## Mean nearest-neighbour distance, effective hole mass, minimum direct gap and formation energy of crystals that contain selenium

The table lists the mean nearest-neighbour distance, effective hole mass, minimum direct gap and formation energy of 9 crystals that contain selenium. All values were calculated with r2SCAN+D3(BJ) in the unnamed plane-wave code.

| crystal | structure | mean nearest-neighbour distance (Å) | hole mass (mₑ) | minimum direct gap (eV) | formation energy (eV/atom) |
|---|---|---|---|---|---|
| Sb6Te4Se4S | Cm | 2.8593 | 0.24 | 0.4 | −0.2226 |
| Zn4Hg4SeS7 | P3m1 | 2.4082 | 0.33 | 0.5 | −0.5876 |
| Bi4Te4SeS | P2/m | 3.0307 | 0.20 | 0.6 | −0.3522 |
| MgGa2Se4 | R-3m | 2.4050 | 0.70 | 0.8 | −0.9238 |
| GaIn5Se6 | Cm | 2.5927 | 0.24 | 0.9 | −0.6591 |
| In8Se5S3 | P3m1 | 2.5976 | 0.27 | 1.0 | −0.6965 |
| W4Te3Se5 | Pm | 2.5758 | 1.04 | 1.1 | −0.4000 |
| Al2Se5 | C2/m | 2.4107 | 0.81 | 1.8 | −0.6744 |
| MgSc2Se4 | R-3m | 2.5395 | 1.17 | 2.2 | −1.5863 |

In most cases, the mean nearest-neighbour distance is smaller where the effective hole mass is larger. This is a tendency, not a rule. W4Te3Se5 is an exception. Its effective hole mass is larger than that of Zn4Hg4SeS7 (1.04 mₑ against 0.33 mₑ). Yet its mean nearest-neighbour distance is larger: 2.5758 Å against 2.4082 Å. Bi4Te4SeS has the largest mean nearest-neighbour distance in the table, 3.0307 Å. MgGa2Se4 has the smallest mean nearest-neighbour distance, 2.4050 Å.